### Calculated lattice parameter c and lattice parameter b of crystals of space group Aem2 that contain selenium

The table below gives the calculated lattice parameter c and lattice parameter b of 12 crystals of space group Aem2 that contain selenium, obtained with PET-OMat-S in UPET.

| crystal | c (Å) | b (Å) |
|---|---|---|
| TiZnCu2Se2S2 | 10.9626 | 7.910 |
| BeCu2SnSe4 | 11.2296 | 7.946 |
| GaCuSiSe4 | 10.4166 | 8.067 |
| Cu2ZnSnSe4 | 11.5409 | 8.154 |
| Zn4TeSe2S | 11.5411 | 8.176 |
| ZrZnCu2Se4 | 11.5488 | 8.222 |
| In2CuAgSe4 | 12.1269 | 8.484 |
| CuAgHgGeSe4 | 11.6811 | 8.525 |
| MgCdSe2 | 12.2153 | 8.626 |
| CdAg2SnSe4 | 12.3079 | 8.783 |
| Ag2HgGeTe3Se | 12.5982 | 9.027 |
| CdAg2SnTe2Se2 | 12.4691 | 9.146 |

At the top end, CdAg2SnTe2Se2 reaches a lattice parameter b of 9.146 Å, and at the bottom end TiZnCu2Se2S2 has 7.910 Å. Crystals with a larger lattice parameter c tend to have a larger lattice parameter b as well. Not every pair fits. TiZnCu2Se2S2 has a lattice parameter c of 10.9626 Å and GaCuSiSe4 one of 10.4166 Å, yet the lattice parameter b of TiZnCu2Se2S2 (7.910 Å) is smaller than that of GaCuSiSe4 (8.067 Å). Of the crystals listed, 5 contain silver. Their mean lattice parameter b is 8.793 Å, compared with 8.157 Å for the rest.